Listed here are 15 point defects in crystals that contain niobium together with their distance to the site's neighbours, change in volume per atom and density of states near the Fermi level, which were computed with r2SCAN using VASP.

```
crystal     crystal structure                      defect  mean distance to neighbours (Å)  change in volume (%)  DOS within 0.4 eV of the Fermi level (states/eV per atom)
Nb3Ge                   Pm-3n                    12.5% Ga                             2.89                  0.09                                                       1.05
Nb2WMo                   P2/m                      25% Sc                             2.83                  1.63                                                       0.89
Ta2NbW5                  P2/m                      25% Hf                             2.82                  0.91                                                       0.65
Nb4C3N                  P-6m2                     12.5% W                             2.22                 -1.40                                                       0.57
TaNbCN                   Pmm2  Ge-doped, cell of 32 atoms                             2.43                  3.82                                                       0.52
TaNb5C6                   R32   S-doped, cell of 24 atoms                             2.35                  3.41                                                       0.45
NbIr3              Cu3Au type                    4.17% Co                             2.73                 -0.72                                                       0.41
TiNbSi4                  C2/m                       25% W                             2.67                 -0.70                                                       0.39
TiTa2Nb3N6               P3m1                    16.7% Cl                             2.68                 18.90                                                       0.35
NbO                     Pm-3m  Ta-doped, cell of 24 atoms                             2.09                  0.00                                                       0.35
Hf4NbN5                  R-3m                      25% Ta                             2.23                 -1.54                                                       0.30
TaNbSi4                    P2                    4.17% Al                             2.86                  0.50                                                       0.29
NbN                 NiAs type  In-doped, cell of 36 atoms                             2.32                  1.15                                                       0.26
NbMoN2                   Pmm2                       25% C                             2.21                  0.92                                                       0.23
TiNbPb2O6              P4/mmm                     16.7% N                             2.17                  5.01                                                       0.00
```

Among the entries, TiTa2Nb3N6 with 16.7% Cl has the largest change in volume per atom at 18.90 %, while Hf4NbN5 with 25% Ta has the smallest, at -1.54 %. No evident connection between the density of states near the Fermi level and the change in volume per atom emerges from these data.